# Table of volume per atom, density, band gap and formation energy for crystals of space group Cmmm that contain gallium

Below are volume per atom, density, band gap and formation energy for 8 crystals of space group Cmmm that contain gallium. They come from calculations with PBEsol, carried out in Quantum ESPRESSO.

```json
[
  {"crystal": "GaInN2", "volume per atom (Å³)": 11.003, "density (g/cm³)": 8.02, "band gap (eV)": 0.316, "formation energy (eV/atom)": 0.04},
  {"crystal": "AlGaIn2N4", "volume per atom (Å³)": 11.065, "density (g/cm³)": 7.17, "band gap (eV)": 0.698, "formation energy (eV/atom)": -0.15},
  {"crystal": "Ga3Ni5", "volume per atom (Å³)": 11.420, "density (g/cm³)": 9.14, "band gap (eV)": 0.000, "formation energy (eV/atom)": -0.41},
  {"crystal": "SrCaGa8", "volume per atom (Å³)": 20.041, "density (g/cm³)": 5.68, "band gap (eV)": 0.000, "formation energy (eV/atom)": -0.42},
  {"crystal": "Sc2GaInN4", "volume per atom (Å³)": 11.127, "density (g/cm³)": 6.16, "band gap (eV)": 0.620, "formation energy (eV/atom)": -0.99},
  {"crystal": "GaCuO2", "volume per atom (Å³)": 12.322, "density (g/cm³)": 5.57, "band gap (eV)": 0.000, "formation energy (eV/atom)": -1.13},
  {"crystal": "NbGaSe2O2", "volume per atom (Å³)": 16.235, "density (g/cm³)": 6.01, "band gap (eV)": 0.000, "formation energy (eV/atom)": -1.20},
  {"crystal": "YScGaN3", "volume per atom (Å³)": 11.915, "density (g/cm³)": 5.71, "band gap (eV)": 0.437, "formation energy (eV/atom)": -1.25}
]
```

In most pairs of crystals, the one with the larger volume per atom has the smaller band gap. Compare Sc2GaInN4 and GaInN2: volume per atom 11.127 Å³ and 11.003 Å³, band gap 0.620 eV and 0.316 eV. Here the crystal with the larger volume per atom has the larger band gap, against the trend. The 4 crystals that contain nitrogen have a mean band gap of 0.518 eV, the others one of 0.000 eV. GaInN2 and Sc2GaInN4 have nearly the same volume per atom (11.003 Å³ and 11.127 Å³), but their band gaps differ clearly, 0.316 eV against 0.620 eV.